Table of maximum gap near the Fermi level and maximum atomic spin moment for point defects in crystals that contain titanium

SIESTA calculations at the PBEsol+U level provide the maximum gap near the Fermi level and maximum atomic spin moment listed here for 8 point defects in crystals that contain titanium. The crystal structures had been relaxed with r2SCAN before these calculations.

| crystal | crystal structure | defect | max. gap near the Fermi level (eV) | max. spin moment of an atom (μB) |
|---|---|---|---|---|
| ZrHfTi2O8 | Cmm2 | Bi-doped, cell of 48 atoms | 1.624 | 0.174 |
| TiSiO4 | F-43m | Nb-doped, cell of 24 atoms | 3.986 | 0.524 |
| SrCaTi2O6 | I-42m | Ti vacancy, cell of 39 atoms | 2.387 | 0.407 |
| CaTiGeO5 | C2/c | Ta-doped, cell of 32 atoms | 2.575 | 0.662 |
| PbTiO3 | P4mm | Cr-doped, cell of 40 atoms | 1.719 | 2.364 |
| TiO2 | Pbcn | Ti vacancy, cell of 23 atoms | 2.115 | 0.729 |
| HfTi4Pb5O15 | Cm | Ti-on-Pb antisite (site 2 of 5), cell of 25 atoms | 1.120 | 1.310 |
| BaTiSi3O9 | P-6c2 | Li interstitial, cell of 29 atoms | 2.663 | 0.898 |

For this set of crystals, maximum gap near the Fermi level and maximum atomic spin moment vary without any clear connection. Of all entries, Nb-doped TiSiO4 has the largest maximum gap near the Fermi level, at 3.986 eV, and the Ti-on-Pb antisite in HfTi4Pb5O15 the smallest, at 1.120 eV.